**Drude plasma energy and Debye temperature in crystals of two elements**

What follows is a table of Drude plasma energy and Debye temperature for 8 crystals of two elements, all of it calculated with PBEsol in the unnamed plane-wave code.

```
crystal,Drude plasma energy (eV),elastic Debye temperature (K)
AgAu3 (Cu3Au type),7.95,174
Ga2Pt (antifluorite),8.26,190
PtGe2 (Pnnm),4.32,297
ZrOs (CsCl type),5.20,358
NbIr (P4/mmm),7.93,372
NiRu5 (P-6m2),7.07,538
Ti4O (Pm-3m),4.16,580
ScAl2 (cubic Laves),3.98,618
```

The highest Drude plasma energy in the table belongs to Ga2Pt, at 8.26 eV, and the lowest to ScAl2, at 3.98 eV. The Drude plasma energy and the Debye temperature largely move against each other: the higher the one, the lower the other, as a rule. NbIr and PtGe2 break the pattern. With 7.93 eV, NbIr has the higher Drude plasma energy (against 4.32 eV for PtGe2), while its Debye temperature of 372 K is higher than the 297 K of PtGe2. The Drude plasma energy barely separates AgAu3 (7.95 eV) from NbIr (7.93 eV). The Debye temperature does, at 174 K against 372 K.